I calculated the minimum direct gap, minimum optical phonon frequency and Debye temperature of 7 crystals of two elements with r2SCAN, running VASP 6.6.1, and set out the values in the table below.

| crystal | minimum direct gap (eV) | min. optical phonon at Γ (cm⁻¹) | elastic Debye temperature (K) |
|---|---|---|---|
| Be2C (antifluorite) | 4.616 | 632.0 | 1692.4 |
| SiO2 (Pa-3) | 5.353 | 345.9 | 1244.3 |
| AlN (R3m) | 4.910 | 145.0 | 968.5 |
| Si3As4 (P-43m) | 0.769 | 103.2 | 392.6 |
| SiGe (I-4m2) | 0.762 | 91.0 | 474.9 |
| BaSi2 (P4_132) | 0.181 | 58.7 | 339.9 |
| CaCl2 (Pbcn) | 6.323 | 51.5 | 254.2 |

There is a tendency, though not a strict one, for the minimum optical phonon frequency to increase with the Debye temperature. Consider SiGe and Si3As4. The Debye temperature is 474.9 K for SiGe and 392.6 K for Si3As4, so SiGe has the higher Debye temperature. Its minimum optical phonon frequency, however, is lower: 91.0 cm⁻¹, as against 103.2 cm⁻¹.